Crystals of space group Pmm2 that contain sulfur and their calculated lattice parameter a and formation energy

This table gathers calculated values of the lattice parameter a and formation energy for 9 crystals of space group Pmm2 that contain sulfur. All of them come from PBE+D3(BJ) calculations run in GPAW 26.7.0.

```
crystal      a (Å)  formation energy (eV/atom)
NbWSn2S8    3.4060                     −0.5276
Mo3SnSe4S4  3.2438                     −0.5499
NbWTeS3     3.2958                     −0.8590
TiNbReWS8   3.2358                     −0.9624
V2WMoS8     3.1455                     −0.9792
VW2MoS8     3.1513                     −0.9829
NbWMo2S8    3.1910                     −1.0418
Ta2ReWS8    3.2058                     −1.0470
ZrMo3S8     3.2274                     −1.0612
```

- Of the crystals in the table, NbWSn2S8 has the largest lattice parameter a, at 3.4060 Å, and V2WMoS8 the smallest lattice parameter a, at 3.1455 Å.
- Across the table, crystals with a larger lattice parameter a mostly have a higher formation energy as well, although the link is not strict.
- One exception is ZrMo3S8 compared with V2WMoS8. Although the lattice parameter a of ZrMo3S8 is larger, at 3.2274 Å against 3.1455 Å, its formation energy of −1.0612 eV/atom is lower than the −0.9792 eV/atom of V2WMoS8.
- The comparison of Ta2ReWS8 with VW2MoS8 gives another exception. Although the lattice parameter a of Ta2ReWS8 is larger at 3.2058 Å, against 3.1513 Å for VW2MoS8, its formation energy of −1.0470 eV/atom is lower than the −0.9829 eV/atom found for VW2MoS8.
- Averaged over the 5 crystals that contain molybdenum, the lattice parameter a is 3.1918 Å. For the rest of the table the mean is 3.2858 Å.